The numbers below are calculated, not measured. They give mean nearest-neighbour distance and surface energy for 12 films with (100) faces, from MACE-MPA-0 runs in MACE.

\begin{tabular}{lrrrr}
\hline
crystal & crystal structure & film & mean nearest-neighbour distance (Å) & surface energy (J/m²) \\
\hline
HfAl3(100) & I4/mmm & 10.0 Å & 2.80 & 1.62 \\
W2Mo3(100) & C2/m & 12.8 Å & 2.67 & 3.15 \\
CuAu(100) & Pmmn & 7.0 Å & 2.56 & 1.10 \\
Ti2PdPtSi2(100) & Pmn2\_1 & 3.8 Å & 2.50 & 1.99 \\
MnGaNi2(100) & I4/mmm & 3.8 Å & 2.48 & 1.65 \\
AlCoCu(100) & I4mm & 4.3 Å & 2.43 & 1.94 \\
CoPtSiGe(100) & P2\_1 & 8.9 Å & 2.37 & 0.83 \\
ZrO2(100) & I4\_1/amd & 6.0 Å & 2.03 & 0.83 \\
LiTiO2(100) & I4\_1/amd & 4.1 Å & 1.96 & 0.62 \\
AlGaO3(100) & C2/m & 17.9 Å & 1.82 & 0.42 \\
B3P2N(100) & Imm2 & 4.5 Å & 1.66 & 1.15 \\
CO2(100) & P4\_12\_12 & 8.2 Å & 1.31 & -0.61 \\
\hline
\end{tabular}

If you sort by mean nearest-neighbour distance, the surface energy mostly rises along with it. A larger mean nearest-neighbour distance tends to mean a higher surface energy. It doesn't hold for every pair. HfAl3(100) has a mean nearest-neighbour distance of 2.80 Å and Ti2PdPtSi2(100) one of 2.50 Å. Still, the surface energy of HfAl3(100) (1.62 J/m²) is lower than that of Ti2PdPtSi2(100) (1.99 J/m²).

CuAu(100) does not follow the tendency either, compared with AlCoCu(100). Its mean nearest-neighbour distance is larger, at 2.56 Å against 2.43 Å. Its surface energy is lower, though, at 1.10 J/m² against 1.94 J/m². For mean nearest-neighbour distance, HfAl3(100) is at the top with 2.80 Å. CO2(100) is at the bottom with 1.31 Å.